### Calculated maximum zone-centre phonon frequency without LO shift and estimated Vickers hardness for crystals that contain gallium

The table lists maximum zone-centre phonon frequency without LO shift and estimated Vickers hardness for 15 crystals that contain gallium, all calculated with MACE-MPA-0 in MACE 0.3.16.

```
crystal     structure  max. phonon at Γ, no LO shift (cm⁻¹)  estimated Vickers hardness (GPa)
AlGaInN3           Cm                                   679                                13
GaB2P3           P3m1                                   624                                 7
AlGaPN            R3m                                   591                                 6
Al3Ga2InP6       P31m                                   400                                 6
Al4GaAs5           Cm                                   338                                 5
AlGa2As3           Cm                                   332                                 5
Ga2InAs2P       I-4m2                                   319                                 5
Al3Ga3As5N       Pmm2                                   385                                 5
Al2Ga2Sb3P      P-4m2                                   312                                 4
Ga3In2As5          C2                                   240                                 4
AlGaIn3As5        R3m                                   333                                 3
GaIn5As5N          Cm                                   448                                 3
GaIn5SbAs5         Cm                                   217                                 3
GaIn3Sb4           Cm                                   189                                 3
GaIn2Sb3         P3m1                                   191                                 3
```

Range of maximum zone-centre phonon frequency without LO shift: from 189 cm⁻¹ for GaIn3Sb4 up to 679 cm⁻¹ for AlGaInN3. There is a general tendency here for a higher estimated Vickers hardness to go with a higher maximum zone-centre phonon frequency without LO shift.

Against the trend, Ga2InAs2P has a maximum zone-centre phonon frequency without LO shift of 319 cm⁻¹, lower than the 448 cm⁻¹ of GaIn5As5N, even though its estimated Vickers hardness of 5 GPa is higher than the 3 GPa of GaIn5As5N. Split by whether they contain nitrogen: 4 crystals do, with a mean maximum zone-centre phonon frequency without LO shift of 526 cm⁻¹, and the rest average 318 cm⁻¹.